# On the minimum direct gaps of crystals that contain indium

We calculated the minimum direct gaps of 21 crystals that contain indium with GLLB-SC, using GPAW, and the results are given below. The geometries used here came from an earlier relaxation with PBE+D3(BJ). The mean atomic mass followed directly from the chemical formula.

| crystal | minimum direct gap (eV) | mean atomic mass (u) |
|---|---|---|
| In2BrClO2 (Pmm2) | 3.910 | 62.8 |
| LiInI2Br2 (P2/m) | 2.877 | 89.2 |
| YInSe2S (R3m) | 2.813 | 78.7 |
| InCuCl4 (P2/m) | 2.623 | 53.4 |
| Ga3InS4 (P3m1) | 2.161 | 56.5 |
| AlInSe2 (Cm) | 2.086 | 74.9 |
| In2S3 (P-3m1) | 1.944 | 65.2 |
| InS (P6_3/mmc) | 1.663 | 73.4 |
| GaInSeS (P3m1) | 1.446 | 73.9 |
| InBiSe3 (R3m) | 1.301 | 112.1 |
| GaIn3Se2S2 (P3m1) | 1.290 | 79.5 |
| Ga6In6TeSe9S2 (P31m) | 1.201 | 83.7 |
| Ga2In6Se5S3 (P3m1) | 1.098 | 82.5 |
| GaIn3Se3S (P3m1) | 1.073 | 85.4 |
| InSe (P6_3/mmc) | 0.970 | 96.9 |
| InTe (P6_3/mmc) | 0.668 | 121.2 |
| GaIn3Te2Se2 (Cm) | 0.616 | 103.4 |
| In2TeSe (Cm) | 0.599 | 109.1 |
| GaIn3TeSe3 (P3m1) | 0.575 | 97.3 |
| GaIn3Te4 (P3m1) | 0.491 | 115.6 |
| GaInTeSe (P3m1) | 0.470 | 97.8 |

A larger minimum direct gap tended to go with a lower mean atomic mass. This did not hold for LiInI2Br2 and GaInSeS. LiInI2Br2 had a larger minimum direct gap (2.877 eV, against 1.446 eV for GaInSeS), and yet its mean atomic mass was higher: 89.2 u against 73.9 u.

InBiSe3 and InSe likewise departed from the tendency. With 1.301 eV, InBiSe3 had a larger minimum direct gap than InSe, which had 0.970 eV, but the mean atomic mass of InBiSe3 (112.1 u) was higher than that of InSe (96.9 u). Along InS 1.663 eV, InSe 0.970 eV, InTe 0.668 eV, with one element stepping down its group, each step lowered the minimum direct gap.